This table holds calculated values of the maximum atomic spin moment, formation energy and density for 14 crystals that contain cobalt, obtained with PBE in the unnamed code.

```
crystal             max. spin moment of an atom (μB)  formation energy (eV/atom)  density (g/cm³)
AlCoAgO3 (Imm2)                                 2.35                       -1.33             5.89
GaCoAgO3 (Pmn2_1)                               2.38                       -0.85             6.55
FeCoNi4B6 (Cm)                                  0.70                       -0.29             7.17
FeCoB2 (Cc)                                     1.02                       -0.36             7.23
Fe7CoN2 (P4/mmm)                                2.97                       -0.03             7.37
Co2PtO4 (Imma)                                  2.39                       -0.59             7.97
FeCoNi2 (F-43m)                                 2.72                        0.03             8.59
MnFeCo (I4mm)                                   1.82                        0.05             8.74
Co3RuN (C2)                                     1.45                        0.33             8.76
Co9Cu (Amm2)                                    1.69                        0.04             9.01
Al2CoIr (P2_1)                                  0.52                       -0.62             9.48
Mn3Fe2CoPt2 (C2/m)                              3.23                        0.05            11.11
Co2NiCu3Ir2 (P2)                                1.77                        0.11            12.60
FeCoPt2 (F-43m)                                 3.04                        0.03            14.81
```

The formation energy is highest for Co3RuN, at 0.33 eV/atom, and lowest for AlCoAgO3, at -1.33 eV/atom. Crystals with a higher formation energy tend to have a higher density as well, though the relation is not strict. Compared with FeCoPt2, Co3RuN has a higher formation energy, 0.33 eV/atom against 0.03 eV/atom, but a density that is lower, 8.76 g/cm³ against 14.81 g/cm³. For the crystals that contain oxygen, 3 in number, the mean formation energy is -0.92 eV/atom, while the remaining crystals average -0.06 eV/atom.